Log entry: effective hole mass and band gap of crystals that contain titanium

For 8 crystals that contain titanium I ran vdW-DF-C09 calculations in SIESTA to get the effective hole mass and band gap. The values are in the table. Geometries: relaxed earlier with r2SCAN, then kept fixed for these calculations. The mean atomic mass is fixed by the formula, so it is not part of the calculated results.

| crystal | structure | hole mass (mₑ) | mean atomic mass (u) | band gap (eV) |
|---|---|---|---|---|
| BaSrHfTiO6 | Pmmm | 1.29 | 54.73 | 2.33 |
| Ba2SrTi3O9 | P-3m1 | 1.11 | 43.32 | 1.77 |
| Ba2CaTi3O9 | P-3m1 | 1.12 | 40.16 | 1.77 |
| ZrTiPb2O6 | R3m | 0.65 | 64.95 | 2.61 |
| HfTi3O8 | Pmmm | 2.21 | 37.51 | 1.80 |
| Ti2SiSnO8 | Pmmm | 1.87 | 30.88 | 1.21 |
| TiSnPb2O6 | R3m | 0.76 | 67.70 | 2.59 |
| BaCaTi2O6 | Amm2 | 1.26 | 36.91 | 2.05 |

The effective hole mass of HfTi3O8, 2.21 mₑ, is the largest effective hole mass here, while that of ZrTiPb2O6, 0.65 mₑ, is the smallest effective hole mass. As a rough rule, a higher mean atomic mass comes with a smaller effective hole mass in these crystals.

I note BaSrHfTiO6 as an exception. Against Ba2CaTi3O9, it has the higher mean atomic mass (54.73 u against 40.16 u), while its effective hole mass is larger (1.29 mₑ against 1.12 mₑ). For HfTi3O8 and BaCaTi2O6 the mean atomic mass is almost the same (37.51 u, 36.91 u). The effective hole mass is not: 2.21 mₑ for HfTi3O8, 1.26 mₑ for BaCaTi2O6.